We compute the band gaps of 9 crystals that contain zirconium with LDA, using ABINIT, and collect the results in the table below. The crystal structures come from a prior relaxation with PBE+D3(BJ). We derive the mean atomic mass from each formula, independently of the calculations.

| crystal | mean atomic mass (u) | band gap (eV) |
|---|---|---|
| ZrWTe2Se2 (P3m1) | 114.7 | 0.000 |
| ZrWTe2S2 (P-6m2) | 99.1 | 0.000 |
| ZrSe2 (CdI2 type) | 83.1 | 0.000 |
| ZrMoS4 (P-6m2) | 52.6 | 0.000 |
| ZrSeS (P3m1) | 67.4 | 0.315 |
| ZrHf2S6 (R-3) | 71.2 | 0.636 |
| ZrS3 (P2_1/m) | 46.9 | 0.879 |
| ZrHfCl8 (P2) | 55.3 | 3.477 |
| ZrP2H2O6 (P-3m1) | 22.8 | 4.218 |

A higher mean atomic mass mostly goes with a smaller band gap in this set. ZrHf2S6 and ZrMoS4 illustrate a departure: the mean atomic mass is 71.2 u for ZrHf2S6 and 52.6 u for ZrMoS4, but the band gap of ZrHf2S6 (0.636 eV) is larger than that of ZrMoS4 (0.000 eV).